**Point defects in crystals that contain silicon compared by maximum shift of a host atom, outward shift of the neighbours and gap between filled and empty levels**

Calculations with r2SCAN in GPAW give the maximum shift of a host atom, outward shift of the neighbours and gap between filled and empty levels of the 6 point defects in crystals that contain silicon collected in the table.

| crystal | crystal structure | defect | max. shift of a host atom (Å) | mean outward shift of neighbours (Å) | gap between filled and empty levels (eV) |
|---|---|---|---|---|---|
| Si9Ge | Cm | Si vacancy (site 6 of 9), cell of 29 atoms | 2.10 | −0.6 | 0.00 |
| Si2GeSnO8 | Immm | O vacancy (next to 1 Ge, 1 Si and 1 Sn), cell of 35 atoms | 0.34 | −0.1 | 2.72 |
| SiGe5N8 | Pm | Si-on-Ge antisite (site 5 of 5), cell of 28 atoms | 0.09 | −0.1 | 3.10 |
| Si5GeN8 | Pm | N vacancy (site 2 of 8), cell of 27 atoms | 0.21 | −0.1 | 1.29 |
| Si5PbC6 | Pm | C vacancy (site 1 of 6), cell of 23 atoms | 0.56 | 0.2 | 0.00 |
| SiC | P6_3mc | Si-on-C antisite (site 2 of 2), cell of 32 atoms | 0.30 | 0.2 | 0.90 |

By and large, the maximum shift of a host atom falls as the gap between filled and empty levels rises in this table, so that a larger gap between filled and empty levels usually means a smaller maximum shift of a host atom. Compare the O vacancy in Si2GeSnO8 with the N vacancy in Si5GeN8. The gap between filled and empty levels of the O vacancy in Si2GeSnO8 is 2.72 eV, that of the N vacancy in Si5GeN8 1.29 eV, and yet the maximum shift of a host atom of the O vacancy in Si2GeSnO8 (0.34 Å) is larger than that of the N vacancy in Si5GeN8 (0.21 Å).